For 14 point defects in crystals that contain cadmium, distance to the site's neighbours and change in volume per atom were calculated with PBE in VASP 6.6.1 and are tabulated below.

| crystal | crystal structure | defect | mean distance to neighbours (Å) | change in volume (%) |
|---|---|---|---|---|
| Zn3CdO4 | P3m1 | 25% N | 2.0056 | −0.9 |
| CdS | wurtzite | 25% Br | 2.9554 | 9.6 |
| Cd3SeS2 | C2 | Te-doped, cell of 24 atoms | 3.1943 | 2.3 |
| CdSe | zinc blende | In-doped, cell of 32 atoms | 2.7464 | 1.1 |
| Mg2Cd3Te5 | R3m | Cl-doped, cell of 30 atoms | 2.8759 | 0.4 |
| ZnCd2Hg3Se6 | Cm | 16.7% Cl | 3.1177 | 10.2 |
| HgCdTe2 | P3m1 | 11.1% Al | 2.6911 | −0.2 |
| Mg2ZnCd3Te6 | C222 | In-doped, cell of 24 atoms | 2.9623 | 1.6 |
| Cd2TeSe | P3m1 | As-doped, cell of 36 atoms | 2.6191 | −1.4 |
| CdHgS2 | R3m | As-doped, cell of 28 atoms | 2.5971 | 0.8 |
| Cd4SiSnO8 | F-43m | 12.5% In | 2.2635 | 0.5 |
| MgCd6Te6Se | Cm | 16.7% In | 2.8725 | 2.5 |
| GaCd2CuSe4 | I-42m | Zn-doped, cell of 32 atoms | 2.4949 | −0.3 |
| Zn3Cd3Se2S4 | P3m1 | Ag-doped, cell of 36 atoms | 2.5699 | 0.6 |

A larger distance to the site's neighbours tends to go with a larger change in volume per atom. One departure: As-doped Cd2TeSe exceeds Cd4SiSnO8 with 12.5% In in distance to the site's neighbours (2.6191 Å against 2.2635 Å), while its change in volume per atom of −1.4 % is smaller than the 0.5 % of Cd4SiSnO8 with 12.5% In. Likewise, the larger distance to the site's neighbours of Cl-doped Mg2Cd3Te5 relative to As-doped CdHgS2 (2.8759 Å vs. 2.5971 Å) coincides with a smaller change in volume per atom (0.4 % vs. 0.8 %). CdS with 25% Br and In-doped Mg2ZnCd3Te6 match closely in distance to the site's neighbours, at 2.9554 Å and 2.9623 Å, yet their changes in volume per atom are 9.6 % and 1.6 %.